Here are 10 crystals that contain lead with their formation energy and density, calculated with PBE using VASP. The mean atomic mass in the table is not a calculated result. It follows directly from the formula.

| crystal | structure | mean atomic mass (u) | formation energy (eV/atom) | density (g/cm³) |
|---|---|---|---|---|
| ZnPb | CsCl type | 136 | 0.168 | 9.227 |
| SnPb2C | P3m1 | 136 | 0.757 | 8.465 |
| SnPb3Te2S2 | P4/mmm | 132 | -0.362 | 7.082 |
| GeSnPb6C4 | C2 | 124 | 1.177 | 8.432 |
| Si3Pb3Sb8 | Pm | 120 | 0.220 | 5.954 |
| GePb3C2 | I-4m2 | 120 | 1.144 | 8.372 |
| MgSn3PbTe2Se3 | Cm | 108 | -0.504 | 6.084 |
| Ba3ZrPb2O9 | P4/mmm | 71 | -2.227 | 7.378 |
| CsNaPb2F6 | R3 | 68 | -2.492 | 5.493 |
| LiAlPb2O6 | Pmm2 | 54 | -1.309 | 6.435 |

ZnPb has the highest density in the table, at 9.227 g/cm³, and CsNaPb2F6 the lowest, at 5.493 g/cm³. Crystals with a higher mean atomic mass mostly have a higher density as well, though not in every case. Against this, Si3Pb3Sb8 has a higher mean atomic mass than Ba3ZrPb2O9 (120 u against 71 u), while its density is lower: 5.954 g/cm³ against 7.378 g/cm³. Volume per atom explains it: 33.47 Å³ for Si3Pb3Sb8 against 15.93 Å³ for Ba3ZrPb2O9. Dividing the heavier mean mass of Si3Pb3Sb8 by that larger volume still leaves it with the lower density. The same goes for SnPb3Te2S2 compared with GePb3C2. Its mean atomic mass is higher, 132 u versus 120 u, but its density, at 7.082 g/cm³, is lower than the 8.372 g/cm³ of GePb3C2. The lower density of SnPb3Te2S2 comes entirely from the space its atoms occupy. Each takes 31.06 Å³ on average, while those of GePb3C2 take 23.74 Å³, and this difference outweighs the heavier atoms of SnPb3Te2S2. The 3 crystals that contain carbon have a mean density of 8.423 g/cm³, and the others one of 6.808 g/cm³.